## Crystals of space group Fm-3m that contain chlorine: lattice parameter a and density

The table lists lattice parameter a and density for 9 crystals of space group Fm-3m that contain chlorine, calculated with PET-MAD-S 1.6+D3(BJ) in UPET. Mean atomic mass needs no calculation. The formula fixes it.

| crystal | a (Å) | mean atomic mass (u) | density (g/cm³) |
|---|---|---|---|
| Cs2InAgCl6 | 10.453 | 70 | 4.1 |
| Cs2AgSbCl6 | 10.644 | 71 | 3.9 |
| Rb2InAgCl6 | 10.349 | 61 | 3.6 |
| Cs2SnCl6 | 10.324 | 66 | 3.6 |
| Cs2TeCl6 | 10.406 | 67 | 3.6 |
| Rb2SnCl6 | 10.034 | 56 | 3.3 |
| K2InAgCl6 | 10.300 | 51 | 3.1 |
| K2AgSbCl6 | 10.510 | 52 | 3.0 |
| K2AlAgCl6 | 9.974 | 43 | 2.8 |

A higher mean atomic mass tends to go with a larger lattice parameter a in this set. Cs2SnCl6 and K2AgSbCl6 go against this: Cs2SnCl6 has the higher mean atomic mass (66 u against 52 u), yet its lattice parameter a is smaller, 10.324 Å against 10.510 Å. Going down the group gives a lattice parameter a that grows at each step: K2InAgCl6 10.300 Å, Rb2InAgCl6 10.349 Å, Cs2InAgCl6 10.453 Å. For the remaining entries the mean lattice parameter a is 10.233 Å, against 10.457 Å for the 4 that contain caesium.